# Crystals of space group R-3m: minimum direct gap, formation energy and volume per atom

Calculated minimum direct gap, formation energy and volume per atom for 15 crystals of space group R-3m are given in the table. The calculations used PBE as implemented in CP2K. Note that the mean atomic mass column comes from the chemical formula, not from the calculations.

| crystal | minimum direct gap (eV) | formation energy (eV/atom) | volume per atom (Å³) | mean atomic mass (u) |
|---|---|---|---|---|
| Li3AgSe2 | 1.52 | -0.7355 | 18.2 | 47.8 |
| NaTlCl2 | 3.47 | -1.4537 | 28.9 | 74.6 |
| Y2ScGaN4 | 1.45 | -1.3248 | 12.7 | 43.6 |
| NaInS2 | 1.92 | -0.9194 | 21.7 | 50.5 |
| BaPb3Se2S2 | 0.88 | -0.9032 | 30.3 | 122.6 |
| Na2Li2SO | 1.75 | -1.1114 | 16.8 | 18.0 |
| KYF4 | 7.17 | -3.7019 | 16.5 | 34.0 |
| Sc2InBN4 | 1.78 | -0.4428 | 10.4 | 33.9 |
| SrLi4P2 | 1.87 | -0.8556 | 18.0 | 25.3 |
| Pb7Se3S4 | 0.46 | -0.5608 | 28.3 | 129.7 |
| RbNbN2 | 1.24 | -0.5637 | 14.9 | 51.6 |
| Y3AlN4 | 1.20 | -1.4648 | 13.2 | 43.7 |
| KLaCl4 | 4.76 | -2.3380 | 31.2 | 53.3 |
| Ba2IN | 1.15 | -1.0944 | 32.6 | 103.9 |
| KLi6BiO6 | 1.36 | -1.6746 | 11.3 | 27.6 |

As a rule, though not without exceptions, a higher mean atomic mass goes together with a larger volume per atom in this table. One departure from the trend: Y2ScGaN4 has a higher mean atomic mass than Na2Li2SO (43.6 u versus 18.0 u), while its volume per atom is smaller (12.7 Å³ versus 16.8 Å³). At the upper end of the volume per atom values is Ba2IN with 32.6 Å³. At the lower end is Sc2InBN4 with 10.4 Å³.

PBE usually gives volumes slightly larger than measured, and therefore densities slightly too low.